We computed the formation energy and mean nearest-neighbour distance of 10 crystals of space group Pmm2 at the rev-vdW-DF2 level in VASP 6.6.1, and the table gathers the values. Unlike the calculated values, the mean atomic mass comes from the formula rather than from the calculations.

| crystal | mean atomic mass (u) | formation energy (eV/atom) | mean nearest-neighbour distance (Å) |
|---|---|---|---|
| WMoTe3Se | 124 | −0.2593 | 2.67 |
| Mo3SnTe8 | 119 | −0.1129 | 2.78 |
| V2WMoTe8 | 117 | −0.2056 | 2.69 |
| ReW2MoSe8 | 107 | −0.4743 | 2.53 |
| TiNbW2Se8 | 95 | −0.7184 | 2.55 |
| NbWMo2S8 | 60 | −1.0594 | 2.42 |
| MgSn3O4 | 56 | −1.6901 | 2.11 |
| WMo3O8 | 50 | −2.0794 | 2.04 |
| B5Sb3N8 | 33 | 0.0156 | 1.57 |
| B3SbN4 | 26 | −0.0857 | 1.49 |

Comparing the formation energy with the mean nearest-neighbour distance, no clear trend emerges across these crystals. Looking at the formation energy, the largest value belongs to B5Sb3N8 (0.0156 eV/atom) and the smallest to WMo3O8 (−2.0794 eV/atom). The mean formation energy is −0.1926 eV/atom among the 3 entries that contain tellurium and −0.8702 eV/atom among those that do not.